The table below lists the minimum optical phonon frequency and volume per atom of 7 crystals of four elements, all calculated with SevenNet-l3i5+D3(BJ) in SevenNet 0.13.0.

```
crystal     structure  min. optical phonon at Γ (cm⁻¹)  volume per atom (Å³)
Sc2ZrPbO6         R32                             -230                 12.77
Ti2SnPb3O9       Cmmm                             -143                 12.81
RbNaTa2O6      P4/mmm                              -54                 12.86
NaLaSn2O6       I-42m                             -138                 13.06
AgSO3F           C2/m                               17                 14.60
TlCu2BSe4         I-4                               44                 20.95
K2CdBr2F2      P4/mmm                               47                 27.21
```

Across the table, the volume per atom ranges from 12.77 Å³ for Sc2ZrPbO6 to 27.21 Å³ for K2CdBr2F2. In most cases, a higher minimum optical phonon frequency goes together with a larger volume per atom. An exception is RbNaTa2O6: its minimum optical phonon frequency (-54 cm⁻¹) is higher than that of NaLaSn2O6 (-138 cm⁻¹), yet its volume per atom, 12.86 Å³, is smaller than that of NaLaSn2O6 (13.06 Å³).

A negative frequency in the phonon table stands for an imaginary mode. Where one occurs, the structure is not stable in the form considered.